**Listing of densities of states near the Fermi level for crystals of the NiAs type**

The table lists densities of states near the Fermi level for 10 crystals of the NiAs type, calculated with LDA in GPAW 26.7.0. A prior relaxation with PBEsol supplies the structures used here. The mean atomic mass is not a calculated result. It follows from the formula.

| crystal | DOS within 0.2 eV of the Fermi level (states/eV per atom) | mean atomic mass (u) |
|---|---|---|
| AuSn | 0.314 | 157.84 |
| PtSe | 0.550 | 137.03 |
| PdTe | 0.490 | 117.01 |
| CdSe | 0.070 | 95.69 |
| MoAs | 0.520 | 85.44 |
| ZnSe | 0.167 | 72.18 |
| CoSe | 0.925 | 68.95 |
| MoP | 0.433 | 63.46 |
| MoN | 0.469 | 54.98 |
| MnS | 0.439 | 43.50 |

At the top in density of states near the Fermi level stands CoSe with 0.925 states/eV per atom, at the bottom CdSe with 0.070 states/eV per atom. The density of states near the Fermi level and the mean atomic mass show no clear relation here. The density of states near the Fermi level follows no single direction through the series MoN 0.469 states/eV per atom, MoP 0.433 states/eV per atom, MoAs 0.520 states/eV per atom.